This table holds calculated effective hole mass, effective electron mass and band gap for 6 crystals of space group P3m1. The method is PW91, and the program is ABINIT. Structure relaxation was done separately, with PBEsol.

\begin{tabular}{lrrr}
\hline
crystal & hole mass (mₑ) & electron mass (mₑ) & band gap (eV) \\
\hline
Mg2ZnCdS4 & 0.59 & 0.21 & 1.968 \\
GaAl3N4 & 0.72 & 0.28 & 3.353 \\
Mg2ZnCdSe4 & 0.40 & 0.13 & 1.280 \\
Si5SnC6 & 0.62 & 0.42 & 0.742 \\
Al3GaSb4 & 0.14 & 0.06 & 0.450 \\
Mg2ZnCdTe4 & 0.32 & 0.12 & 1.184 \\
\hline
\end{tabular}

Crystals with a larger effective electron mass mostly have a larger effective hole mass too. Compare Si5SnC6 and GaAl3N4. The effective electron mass of Si5SnC6 is larger, 0.42 mₑ against 0.28 mₑ, but its effective hole mass is smaller: 0.62 mₑ against 0.72 mₑ. The effective electron mass ranges from 0.06 mₑ for Al3GaSb4 up to 0.42 mₑ for Si5SnC6. Measured band gaps are usually larger than those calculated with PW91.